## Calculated values of minimum optical phonon frequency and estimated Vickers hardness for a set of crystals of space group Cm

The table below lists the minimum optical phonon frequency and estimated Vickers hardness of 15 crystals of space group Cm, all calculated with SevenNet-0 in SevenNet 0.13.0.

```
crystal      min. optical phonon at Γ (cm⁻¹)  estimated Vickers hardness (GPa)
Al4As3P                                   91                              5.53
AlB5Sb6                                   61                              4.89
AlGaInP3                                  80                              4.73
AlIn5P6                                   62                              4.40
AlGa4P5                                   83                              4.27
Al4In4P7N                                 47                              4.26
Ga6SbAsP4                                 51                              4.20
Al2In3BP6                                 40                              4.01
Si3Ge3SnC                                 77                              3.85
Ga5InSb3As3                               46                              2.75
AlGa5Sb5P                                 48                              2.67
Ge11C                                     46                              2.60
Si2Sn3                                    46                              2.48
In6Sb2AsP3                                46                              2.18
AlIn5Sb6                                  36                              1.92
```

As a rule of thumb for this set, the higher the minimum optical phonon frequency, the higher the estimated Vickers hardness, with some exceptions. An example that goes the other way: the minimum optical phonon frequency of AlGa4P5 (83 cm⁻¹) is higher than that of AlB5Sb6 (61 cm⁻¹), and still AlGa4P5 has a lower estimated Vickers hardness, 4.27 GPa compared with 4.89 GPa. At the upper end of the minimum optical phonon frequency range is Al4As3P, with 91 cm⁻¹. At the lower end is AlIn5Sb6, with 36 cm⁻¹.